For 10 films that contain oxygen, we calculated the band gap, ionisation energy and surface energy with PBE, using VASP. The results are collected in the following table.

| crystal | crystal structure | film | band gap (eV) | ionisation energy (eV) | surface energy (J/m²) |
|---|---|---|---|---|---|
| ZrHfO4(001) | P2_1 | 15.8 Å | 2.904 | 4.54 | 2.0 |
| AlCuO2(11-20) | P6_3/mmc | 4.3 Å | 1.299 | 4.69 | 1.4 |
| Mg2Zn3O5(100) | C2/m | 10.2 Å | 1.167 | 5.15 | 1.0 |
| HfO2(110) | I4_1/amd | 4.2 Å | 2.748 | 5.35 | 1.8 |
| Si2P2O(010) | Cmc2_1 | 6.4 Å | 1.059 | 5.39 | 0.3 |
| KBiO3(11-20) | R-3c | 6.0 Å | 0.164 | 5.68 | 0.5 |
| ZnCdO2(11-20) | R3m | 5.1 Å | 1.079 | 5.69 | 0.7 |
| LiLaTiO4(100) | P4/nmm | 3.8 Å | 3.469 | 5.91 | 0.6 |
| Li2WGeO6(11-20) | R-3 | 7.6 Å | 1.974 | 7.31 | 1.0 |
| VInO4(010) | P2/c | 5.7 Å | 1.966 | 7.90 | 0.2 |

In most cases, the crystal with the higher surface energy has the lower ionisation energy. An exception: Li2WGeO6(11-20) has a surface energy of 1.0 J/m² and Si2P2O(010) one of 0.3 J/m², so the surface energy of Li2WGeO6(11-20) is higher. Even so, the ionisation energy of Li2WGeO6(11-20) (7.31 eV) is higher than that of Si2P2O(010) (5.39 eV).